We calculated the elastic constant C33 and density of 6 crystals that contain hafnium. The calculations used r2SCAN+rVV10 and were run in VASP.

| crystal | C33 (GPa) | density (g/cm³) |
|---|---|---|
| HfSiC2 (P-4m2) | 302 | 7.372 |
| Hf2Se3S (P-3m1) | 36 | 7.063 |
| HfSeS (R3m) | 36 | 6.783 |
| HfSeS (P3m1) | 37 | 6.753 |
| HfSnS4 (P-3m1) | 33 | 5.200 |
| HfTiS4 (P-3m1) | 38 | 4.716 |

Of all crystals in the table, HfSiC2 has the highest density and HfTiS4 the lowest. The data give no clear trend between the elastic constant C33 and the density.